**Calculated bulk modulus, minimum optical phonon frequency and elastic constant C44 of crystals that contain phosphorus**

The table below lists the bulk modulus, minimum optical phonon frequency and elastic constant C44 of 10 crystals that contain phosphorus, calculated with rev-vdW-DF2 in VASP.

```json
[
  {"crystal": "GaBP2", "structure": "P-6m2", "bulk modulus (GPa)": 50.16, "min. optical phonon at Γ (cm⁻¹)": -206.9, "C44 (GPa)": 4.5},
  {"crystal": "GaP", "structure": "P6_3/mmc", "bulk modulus (GPa)": 38.62, "min. optical phonon at Γ (cm⁻¹)": -128.6, "C44 (GPa)": 2.5},
  {"crystal": "B3PN2", "structure": "R32", "bulk modulus (GPa)": 58.09, "min. optical phonon at Γ (cm⁻¹)": 26.2, "C44 (GPa)": 1.7},
  {"crystal": "Ag2PbPI", "structure": "P3m1", "bulk modulus (GPa)": 41.17, "min. optical phonon at Γ (cm⁻¹)": 34.6, "C44 (GPa)": 15.7},
  {"crystal": "P2Te2Se", "structure": "R-3m", "bulk modulus (GPa)": 40.86, "min. optical phonon at Γ (cm⁻¹)": 60.9, "C44 (GPa)": 19.8},
  {"crystal": "InPO3", "structure": "R3m", "bulk modulus (GPa)": 86.43, "min. optical phonon at Γ (cm⁻¹)": 64.5, "C44 (GPa)": 12.3},
  {"crystal": "AlSnPS", "structure": "P3m1", "bulk modulus (GPa)": 32.68, "min. optical phonon at Γ (cm⁻¹)": 68.9, "C44 (GPa)": 12.8},
  {"crystal": "AlGePS", "structure": "P3m1", "bulk modulus (GPa)": 36.13, "min. optical phonon at Γ (cm⁻¹)": 78.4, "C44 (GPa)": 10.7},
  {"crystal": "AlSiPS", "structure": "P3m1", "bulk modulus (GPa)": 37.10, "min. optical phonon at Γ (cm⁻¹)": 93.3, "C44 (GPa)": 8.8},
  {"crystal": "P2O3", "structure": "Fd-3m", "bulk modulus (GPa)": 8.49, "min. optical phonon at Γ (cm⁻¹)": 93.9, "C44 (GPa)": 6.8}
]
```

The data suggest an inverse tendency: where the minimum optical phonon frequency is higher, the bulk modulus is usually lower. An exception is InPO3. Its minimum optical phonon frequency (64.5 cm⁻¹) is higher than that of GaP (-128.6 cm⁻¹), yet its bulk modulus, 86.43 GPa, is higher than the 38.62 GPa of GaP. A negative frequency in the phonon table should be read as an imaginary frequency. It signifies that the structure is unstable in this form.